# Calculated density of states near the Fermi level, work function and mean nearest-neighbour distance for films with (11-20) faces that contain carbon

The table below lists the density of states near the Fermi level, work function and mean nearest-neighbour distance of 15 films with (11-20) faces that contain carbon, calculated with PBEsol in GPAW 26.7.0.

```
crystal            crystal structure                    film  DOS within 0.2 eV of the Fermi level (states/eV per atom)  work function (eV)  mean nearest-neighbour distance (Å)
Mo5Ge2C3(11-20)                    –  7 Å, Ge at the surface                                                        0.6               4.725                                 2.25
ZrTaC2(11-20)                   R-3m                   8.0 Å                                                        0.3               3.656                                 2.17
Si3Ge2C(11-20)                  P3m1                   7.3 Å                                                        0.2               4.687                                 2.14
MoC(11-20)                   WC type                  10.1 Å                                                        0.4               4.306                                 2.12
Hf3Ta2W5C5(11-20)                  –  8 Å, Ta at the surface                                                        0.6               3.927                                 2.10
TaMoC2(11-20)                  P-6m2                   7.4 Å                                                        0.6               4.221                                 2.10
ScTaC2(11-20)                   R-3m                   6.3 Å                                                        0.2               3.537                                 2.09
TiMoC2(11-20)                   R-3m                   4.5 Å                                                        0.4               4.230                                 2.08
Ti2CO(11-20)                    R-3m                   4.5 Å                                                        0.5               3.440                                 2.07
Ge3C(11-20)                    P-6m2                   3.6 Å                                                        0.3               4.734                                 2.05
TaVC(11-20)                     P3m1                   7.5 Å                                                        0.8               3.620                                 2.02
Si2GeC(11-20)                    R3m                   7.0 Å                                                        0.2               4.721                                 2.00
Si2C(11-20)                     P3m1                   8.0 Å                                                        0.2               4.646                                 1.94
TaSiC2(11-20)                 P6_3mc                   6.4 Å                                                        0.3               4.022                                 1.89
WSiC2(11-20)                  P6_3mc                   6.2 Å                                                        0.4               4.846                                 1.89
```

Comparing the columns for work function and density of states near the Fermi level reveals no consistent trend. With a work function of 4.725 eV, Mo5Ge2C3(11-20) is nearly matched by Ge3C(11-20) (4.734 eV) in this respect, yet the density of states near the Fermi level differs markedly, being 0.6 states/eV per atom for Mo5Ge2C3(11-20) and 0.3 states/eV per atom for Ge3C(11-20).